Results for crystals of space group Pmn2_1: mean nearest-neighbour distance and density

I computed the mean nearest-neighbour distance and density of 15 crystals of space group Pmn2_1 at the LDA level with SIESTA 5.4.2, and the table below summarizes the values. The mean atomic mass in the table is not a result of the calculations but follows directly from the chemical formula.

```
crystal     mean nearest-neighbour distance (Å)  density (g/cm³)  mean atomic mass (u)
Li3VO4                                   1.7899             2.79                 16.97
CoNiSi2                                  2.2434             6.35                 43.45
HfTiO4                                   1.8674             4.44                 48.39
MgCd2S3                                  2.4670             4.07                 57.55
GaAlAs2                                  2.4443             4.54                 61.64
HfCo2MoSi2                               2.3600             9.70                 74.75
MgSnTeS                                  2.7422             4.91                 75.67
NiPdGe2                                  2.3907             9.04                 77.59
GaInTeS                                  2.5901             5.87                 86.05
NiPtSiGe                                 2.3515            10.62                 88.62
WMoSe4                                   2.5410             8.22                 99.28
BiSbS2I2                                 2.7928             6.41                108.11
GeSnTe2                                  2.8796             6.55                111.63
Pb2SeS                                   2.9395             8.17                131.36
WMoTe4                                   2.7376             8.89                131.70
```

The mean nearest-neighbour distance and the mean atomic mass mostly rise together in this table: a larger mean nearest-neighbour distance usually goes with a higher mean atomic mass. For MgCd2S3 and NiPtSiGe, the trend is reversed: MgCd2S3 has the larger mean nearest-neighbour distance of the two (2.4670 Å and 2.3515 Å), but the mean atomic mass of MgCd2S3 (57.55 u) is lower than that of NiPtSiGe (88.62 u).

I also find the tendency broken for MgSnTeS and WMoSe4. Here MgSnTeS has a mean nearest-neighbour distance of 2.7422 Å and WMoSe4 one of 2.5410 Å, so the mean nearest-neighbour distance of MgSnTeS is larger, but the mean atomic mass of MgSnTeS is lower, at 75.67 u against 99.28 u. The mean nearest-neighbour distance of MgSnTeS (2.7422 Å) is close to that of WMoTe4 (2.7376 Å), whereas the mean atomic mass is 75.67 u for MgSnTeS and 131.70 u for WMoTe4.